Data on volume per atom and density for crystals of two elements

Calculations with PBEsol+D3(BJ)+ATM in GPAW 26.7.0 supplied the volume per atom and density shown here for 17 crystals of two elements. Mean atomic mass is not a calculated result but follows from the chemical formula.

```
crystal    structure  volume per atom (Å³)  density (g/cm³)  mean atomic mass (u)
Mg5Ge          F-43m                 22.54              2.4                    32
ZnSe     zinc blende                 21.77              5.5                    72
Nb3In          Pm-3n                 17.56              9.3                    98
Nb3Sn          Pm-3n                 17.53              9.4                    99
TiAl         WC type                 15.63              4.0                    37
Mo3Si          Pm-3n                 14.09              9.3                    79
BAs      zinc blende                 13.33              5.3                    43
Ta2N       CdI2 type                 12.96             16.1                   125
NiPt          P4/mmm                 12.67             16.6                   127
ZrC        NiAs type                 12.44              6.9                    52
FeSi2         P4/mmm                 12.08              5.1                    37
GaN      zinc blende                 11.66              6.0                    42
Ni3Pt     Cu3Au type                 11.56             13.3                    93
HfN        NiAs type                 11.25             14.2                    96
Fe3Ge          Fm-3m                 11.09              9.0                    60
Mn3Si          Fm-3m                 10.68              7.5                    48
CrN      zinc blende                 10.24              5.4                    33
```

Mg5Ge has the largest volume per atom in the table, at 22.54 Å³, and CrN the smallest, at 10.24 Å³. Comparing density with volume per atom across the entries reveals no clear pattern. To obtain density in g/cm³, divide the mean atomic mass in u by the volume per atom in Å³ and multiply by 1.6605.